Listed below are 9 crystals that contain nickel. For each, the basal-plane product of resistivity and mean free path and formation energy were obtained by calculation with PBE in VASP.

```
crystal            basal-plane product of resistivity and mean free path (×10⁻¹⁶ Ω m²)  formation energy (eV/atom)
InNiAuSn (P3m1)                                                                    7.9                       -0.21
AlNiCuW (P4mm)                                                                     8.9                       -0.12
MnFe2Ni (P3m1)                                                                     5.2                        0.06
NbNi3 (I4/mmm)                                                                    11.8                       -0.31
TiNiRuW (P4mm)                                                                     8.6                       -0.16
Al3NiCu2 (P-3m1)                                                                  12.0                       -0.36
FeNiPt (P3m1)                                                                      5.6                       -0.07
LaNi2B2C (I4/mmm)                                                                 10.2                       -0.47
TiCoNiCu (P4mm)                                                                   16.8                       -0.24
```

- Of all crystals listed, TiCoNiCu has the largest basal-plane product of resistivity and mean free path (16.8 ×10⁻¹⁶ Ω m²) and MnFe2Ni the smallest (5.2 ×10⁻¹⁶ Ω m²).
- A higher formation energy goes, as a rule, with a smaller basal-plane product of resistivity and mean free path.
- Of TiCoNiCu and LaNi2B2C, it is TiCoNiCu that has the higher formation energy (-0.24 eV/atom, against -0.47 eV/atom for LaNi2B2C). Its basal-plane product of resistivity and mean free path, however, is larger: 16.8 ×10⁻¹⁶ Ω m² against 10.2 ×10⁻¹⁶ Ω m².